## Crystals of space group R3m that contain selenium: density and maximum zone-centre phonon frequency without LO shift

This table covers 13 crystals of space group R3m that contain selenium and gives density and maximum zone-centre phonon frequency without LO shift for each. The values come from PET-MAD-S 1.6 calculations run in UPET 0.3.1.

\begin{tabular}{lrr}
\hline
crystal & density (g/cm³) & max. phonon at Γ, no LO shift (cm⁻¹) \\
\hline
MgZnSe2 & 4.198 & 302.23 \\
TlBiTeSe & 7.808 & 126.30 \\
MgGeSeS & 4.192 & 266.22 \\
Cd4Hg3Te6Se & 6.532 & 175.17 \\
MgHgSe2 & 5.669 & 278.77 \\
Cd3PbSe4 & 5.728 & 189.73 \\
Mg5Se2S3 & 2.586 & 396.35 \\
MgHgTeSe & 5.757 & 249.34 \\
Ca2TeSe & 3.010 & 224.39 \\
Mg2Zn3Se2S3 & 3.749 & 392.55 \\
MgCdSe2 & 4.442 & 288.88 \\
Hg5SeS4 & 7.484 & 271.03 \\
InAuSe2 & 8.536 & 161.84 \\
\hline
\end{tabular}

Sort the rows by density, and the maximum zone-centre phonon frequency without LO shift mostly falls. Compare MgHgSe2 with Ca2TeSe. The density is 5.669 g/cm³ for MgHgSe2 and 3.010 g/cm³ for Ca2TeSe. The maximum zone-centre phonon frequency without LO shift is 278.77 cm⁻¹ and 224.39 cm⁻¹. So MgHgSe2 has the higher density and yet the higher maximum zone-centre phonon frequency without LO shift. Going down a group gives MgZnSe2 4.198 g/cm³, MgCdSe2 4.442 g/cm³, MgHgSe2 5.669 g/cm³. The density goes up every time. The crystals that contain magnesium, 7 of them, have a mean density of 4.370 g/cm³. For those that do not, it is 6.516 g/cm³. The highest density belongs to InAuSe2 (8.536 g/cm³), and the lowest density to Mg5Se2S3 (2.586 g/cm³).